Below are the band gap and ionisation energy of 8 films that contain lead. These were computed, not measured. We used HSE03 as run in VASP 6.6.1. The crystal structures had been relaxed with PBEsol before these calculations.

| crystal | crystal structure | film | band gap (eV) | ionisation energy (eV) |
|---|---|---|---|---|
| PbSe(001) | rock salt | 12.2 Å | 1.20 | 4.6 |
| Pb2TeS(110) | P4/mmm | 12.6 Å | 0.82 | 4.6 |
| PbTe(100) | NiAs type | 8.9 Å | 0.84 | 4.7 |
| Pb5TeSe2S2(11-20) | R-3m | 8.6 Å | 1.48 | 4.9 |
| Pb3SeS2(10-10) | P-3m1 | 11.0 Å | 1.15 | 5.1 |
| Cd2SnPb2S5(11-20) | R3m | 8.0 Å | 1.84 | 5.1 |
| Pb4SeS3(11-20) | R-3m | 4.2 Å | 2.15 | 5.1 |
| CdPbSeS(11-20) | R3m | 4.1 Å | 2.46 | 5.5 |

A larger band gap generally went with a higher ionisation energy. This was a tendency, not a strict rule. The tendency failed for Pb5TeSe2S2(11-20) and Pb3SeS2(10-10). Pb5TeSe2S2(11-20) had a larger band gap (1.48 eV against 1.15 eV). But its ionisation energy of 4.9 eV was lower than the 5.1 eV of Pb3SeS2(10-10).